We ran PBEsol calculations in GPAW 26.7.0 on 13 single layers, and what you see in the table are the resulting effective hole mass and in-plane Young's modulus.

```
crystal,hole mass (mₑ),in-plane Young's modulus (N/m)
Ga2SeS,3.20,76
Al4TeSeS2,0.22,70
Bi2S3,0.57,69
Sb2Se3,0.56,68
PtSe2,3.35,68
ScSbTeSe2,0.39,66
ZrSe2,0.16,65
BiSbTeSe2,0.64,58
ZnCdF4,3.10,44
InF,0.72,17
SiS2,0.60,14
GeSnO2,1.34,14
HgCl2,1.33,10
```

For effective hole mass and in-plane Young's modulus, there's no clear pattern across the table. Among these crystals, Ga2SeS has the highest in-plane Young's modulus, 76 N/m, while HgCl2 has the lowest, 10 N/m.